### Overview of the calculated refractive index at 589 nm, extinction coefficient at 589 nm, onset of strong absorption and effective electron mass of crystals of space group R3m

Calculations with r2SCAN in VASP were carried out for 8 crystals of space group R3m. The resulting refractive index at 589 nm, extinction coefficient at 589 nm, onset of strong absorption and effective electron mass are summarized in the table.

```
crystal     refractive index at 589 nm  extinction coefficient at 589 nm  onset of absorption above 10 per μm (eV)  electron mass (mₑ)
CuSiBiS                            3.9                              1.18                                     1.621                 0.2
CuSiSbS                            3.8                              0.78                                     1.805                 0.2
CuSiAsS                            3.5                              0.50                                     1.965                 0.3
CuSiPS                             3.5                              0.44                                     2.158                 0.3
Zn3Be2TeS4                         2.5                              0.01                                     4.154                 0.2
Mg2Zn3TeS4                         2.5                              0.01                                     3.855                 0.2
K2TaNbO6                           2.4                              0.00                                     3.497                 0.6
InGaZnO4                           2.1                              0.08                                     3.761                 0.2
```

The highest extinction coefficient at 589 nm in the table is found for CuSiBiS (1.18), and the lowest extinction coefficient at 589 nm for K2TaNbO6 (0.00). Crystals with a higher onset of strong absorption tend to have a lower extinction coefficient at 589 nm. Counter to the trend, Zn3Be2TeS4 shows an extinction coefficient at 589 nm of 0.01, which is higher than the 0.00 found for K2TaNbO6, even though Zn3Be2TeS4 has the higher onset of strong absorption (4.154 eV against 3.497 eV). When the table is divided into the 4 crystals that contain silicon and the others, mean extinction coefficients at 589 nm of 0.72 and 0.03 are found, respectively. A steady rise in the extinction coefficient at 589 nm is observed when a single element is replaced by its heavier group homologues (CuSiPS 0.44, CuSiAsS 0.50, CuSiSbS 0.78, CuSiBiS 1.18).